# Electron affinity, surface energy and band gap of films that contain indium

In this section I turn to 13 films that contain indium. Their electron affinity, surface energy and band gap, as listed below, come from calculations with r2SCAN that I carried out in GPAW.

```
crystal,crystal structure,film,electron affinity (eV),surface energy (J/m²),band gap (eV)
Al2InBi2As(010),Cm,6.7 Å,4.487,0.496,0.24
AlIn2Sb3(100),I-4m2,6.9 Å,4.533,0.533,0.36
InBiTe2(11-20),R-3m,4.5 Å,3.839,0.237,0.74
InN(10-10),wurtzite,6.2 Å,4.504,1.341,0.76
GaIn4As5(100),I-4,19.0 Å,3.829,0.905,0.96
ScIn2N3(100),Cmc2_1,5.3 Å,4.206,1.590,1.07
GaInS3(11-20),R3c,9.5 Å,5.301,0.411,1.49
GaIn3Te2Se2(100),C2,4.1 Å,3.849,0.179,1.67
YSc2In3N6(100),C2/m,13.9 Å,2.695,1.272,1.72
In3AsPN(010),Cm,4.0 Å,3.641,0.550,1.88
Al2InN3(110),Cmc2_1,14.7 Å,3.437,2.055,2.10
InAgSe2(110),I-42d,4.3 Å,3.895,0.309,2.23
InI(100),Cmcm,4.7 Å,3.231,0.116,2.37
```

Of the crystals in the table, Al2InN3(110) has the highest surface energy, 2.055 J/m², and InI(100) the lowest, 0.116 J/m². For these crystals, surface energy and band gap seem to vary independently of one another. The 5 crystals that contain nitrogen have a mean surface energy of 1.362 J/m², the others one of 0.398 J/m².